This table covers 10 crystals that contain silver. For each of them it gives the degree of spin polarisation near the Fermi level and density of states near the Fermi level. The values come from WC calculations run in FLEUR. The geometries come from a prior relaxation with PBEsol.

| crystal | structure | degree of spin polarisation (%) | DOS within 0.2 eV of the Fermi level (states/eV per atom) |
|---|---|---|---|
| Ag6Mo | Fm-3m | 7.3 | 0.5 |
| Li4In2CoAg | R3m | 23.3 | 0.5 |
| MnCoAg2O4 | I-4m2 | 35.5 | 0.7 |
| CoCuAgBi | P3m1 | 36.0 | 0.8 |
| LaMn2Ag3 | P6/mmm | 41.7 | 0.8 |
| FeAgO2 | R-3m | 90.6 | 0.8 |
| CoCu4Ag | R-3m | 62.8 | 0.9 |
| Co2Cu2Ag | C2/m | 66.3 | 0.9 |
| Li3Ce2Ag | R-3m | 43.6 | 2.4 |
| Li3Nd2Ag | R-3m | 85.2 | 4.7 |

Crystals with a higher degree of spin polarisation near the Fermi level mostly have a higher density of states near the Fermi level as well. An exception appears with FeAgO2 and Li3Ce2Ag. With 90.6 %, FeAgO2 has the higher degree of spin polarisation near the Fermi level, while Li3Ce2Ag has 43.6 %. The density of states near the Fermi level of FeAgO2, 0.8 states/eV per atom, is lower than the 2.4 states/eV per atom of Li3Ce2Ag. No crystal in the table exceeds the degree of spin polarisation near the Fermi level of FeAgO2, which is 90.6 %. None falls below that of Ag6Mo, which is 7.3 %.